The table lists the calculated distance to the site's neighbours and substitution energy of 9 lanthanum-doped crystals, obtained at the LDA level with VASP.

| crystal | crystal structure | defect | mean distance to neighbours (Å) | substitution energy (eV) |
|---|---|---|---|---|
| Ba2CaIrO6 | Fm-3m | La-doped, cell of 30 atoms | 2.8480 | -1.808 |
| Sr2TiRuO6 | P4/mmm | La-doped, cell of 40 atoms | 2.6856 | -1.650 |
| SrAlAg2Sb | I4mm | La-doped, cell of 25 atoms | 3.4871 | -0.406 |
| BaAlSi | P-6m2 | La-doped, cell of 24 atoms | 3.3826 | -0.401 |
| Ba2ScNbO6 | Fm-3m | La-doped, cell of 30 atoms | 2.8043 | -0.145 |
| MgZn2O3 | Cmc2_1 | La-doped, cell of 36 atoms | 2.2511 | 0.058 |
| BaNbO3 | P6_3/mmc | La-doped, cell of 30 atoms | 2.8892 | 0.058 |
| Y2Ni2SiTe | R3m | La-doped, cell of 24 atoms | 2.9313 | 0.492 |
| YAg2 | I4/mmm | La-doped, cell of 27 atoms | 3.0485 | 0.650 |

Knowing the substitution energy of a crystal here said little about its distance to the site's neighbours. For the 5 crystals that contain oxygen, the average distance to the site's neighbours was 2.6956 Å. The remaining crystals averaged 3.2124 Å. No crystal in the table exceeded the distance to the site's neighbours of La-doped SrAlAg2Sb, which came to 3.4871 Å, and none fell below the 2.2511 Å of La-doped MgZn2O3. All defects were treated as neutral. Their energies assumed that atoms were exchanged with the pure elements.